## Computed values of change in volume per atom, distance to the site's neighbours and maximum gap near the Fermi level across point defects in crystals that contain tellurium

Calculations with r2SCAN+rVV10 in the unnamed plane-wave code were carried out for 15 point defects in crystals that contain tellurium. The table gives the resulting change in volume per atom, distance to the site's neighbours and maximum gap near the Fermi level.

```
crystal        crystal structure                                                               defect  change in volume (%)  mean distance to neighbours (Å)  max. gap near the Fermi level (eV)
Ge2As2Te5                  P-3m1                                                             12.5% Sb                 1.029                           3.0247                               0.277
GeSb4Te7                   P-3m1                                           Si-doped, cell of 48 atoms                -1.837                           2.9675                               0.234
Mg2ZnCd2HgTe6                 C2                                                             16.7% In                 0.971                           2.8709                               1.210
WMo3Te8                    P-6m2                                           Se-doped, cell of 36 atoms                -0.745                           2.5431                               0.832
Mo3Te4                       R-3                                           Mn-doped, cell of 28 atoms                -1.237                           2.6567                               0.380
Sb2TeSe2                     R3m                                           Bi-doped, cell of 35 atoms                 0.566                           2.9564                               0.520
Ge4TeSeS2                     Pm                                            I-doped, cell of 32 atoms                -0.735                           2.9964                               0.461
Bi4Sb2Te9                   C2/m                                           Ge-doped, cell of 30 atoms                -1.710                           3.0398                               0.523
Ga2Te5                      I4/m                                           Pb-doped, cell of 56 atoms                 1.097                           2.9802                               0.491
GeSb2Te4                     R3m                                           Tl-doped, cell of 28 atoms                 1.003                           3.0215                               0.207
Sb2Te3                      R-3m                                           Sc-doped, cell of 35 atoms                -0.214                           2.9560                               0.664
WMo2Te4Se2                 P-6m2                                           Sb-doped, cell of 36 atoms                 3.094                           2.7172                               0.334
GaCuTe2                    I-42d  Zn-doped, +1.6% biaxial strain in the (001) plane, cell of 32 atoms                 1.186                           2.6612                               0.509
Ga2In2TeSe3                   Cm     P-doped, +1% biaxial strain in the (100) plane, cell of 32 atoms                -1.672                           2.4343                               0.396
PbTe                   rock salt                                           Cd-doped, cell of 32 atoms                -1.173                           3.1217                               0.675
```

For the crystals listed, the maximum gap near the Fermi level gives no reliable indication of the change in volume per atom. For Bi-doped Sb2TeSe2 and Ge-doped Bi4Sb2Te9, the maximum gap near the Fermi level values of 0.520 eV and 0.523 eV are nearly equal, whereas the change in volume per atom values of 0.566 % and -1.710 % are not.